Using optB86b-vdW as implemented in VASP, we computed the net spin moments per atom of 6 crystals that contain fluorine. The table below summarizes these values. All structures had previously been relaxed with PBEsol, a different method from the one used for the properties. The mean atomic mass listed here is fixed by the formula and is therefore not an outcome of the calculations.

\begin{tabular}{lrrr}
\hline
crystal & structure & mean atomic mass (u) & net moment per atom (μB) \\
\hline
Na4VSiF12 & R-3m & 22 & 0.06 \\
Na4MnSiF12 & R-3m & 22 & 0.17 \\
MnNiF4 & P4/nbm & 32 & 0.50 \\
RbMnF3 & cubic perovskite & 39 & 0.00 \\
RbFeF3 & cubic perovskite & 40 & 0.00 \\
Rb2MnAgF6 & Fm-3m & 45 & 0.40 \\
\hline
\end{tabular}

Across these crystals, knowing the net spin moment per atom says little about the mean atomic mass.